Table of computed distance to the site's neighbours, maximum gap near the Fermi level and change in volume per atom for point defects in crystals that contain scandium

This table gives calculated values of the distance to the site's neighbours, maximum gap near the Fermi level and change in volume per atom for 7 point defects in crystals that contain scandium. The calculations used PBEsol and were carried out in VASP 6.6.1.

\begin{tabular}{lrrrrr}
\hline
crystal & crystal structure & defect & mean distance to neighbours (Å) & max. gap near the Fermi level (eV) & change in volume (\%) \\
\hline
ScAl3N4 & P3m1 & Pb-doped, cell of 32 atoms & 2.26 & 1.7 & 4.03 \\
Sc2S3 & Fddd & Pb-doped, cell of 40 atoms & 2.71 & 0.5 & 2.38 \\
Sc3In2N5 & C2/m & 20\% C & 2.30 & 0.8 & 2.18 \\
Sc2ZnSnO6 & R3 & 8.33\% N & 2.17 & 2.0 & 0.82 \\
ScInN2 & R-3m & 14.3\% Zr, +1.2\% biaxial strain in the (0001) plane & 2.25 & 1.9 & 0.81 \\
Sc2InN3 & Immm & O-doped, cell of 30 atoms & 2.32 & 1.2 & -0.03 \\
ScAl2InO6 & R3 & 25\% Si & 1.82 & 2.5 & -1.61 \\
\hline
\end{tabular}

Of all the entries, ScAl2InO6 with 25% Si shows the largest maximum gap near the Fermi level (2.5 eV), while Pb-doped Sc2S3 shows the smallest maximum gap near the Fermi level (0.5 eV). In general, the maximum gap near the Fermi level tends to be smaller where the distance to the site's neighbours is larger. O-doped Sc2InN3 and Sc3In2N5 with 20% C do not follow the tendency. The distance to the site's neighbours is 2.32 Å for O-doped Sc2InN3 and 2.30 Å for Sc3In2N5 with 20% C, so larger for O-doped Sc2InN3, while the maximum gap near the Fermi level of O-doped Sc2InN3 (1.2 eV) is larger than that of Sc3In2N5 with 20% C (0.8 eV).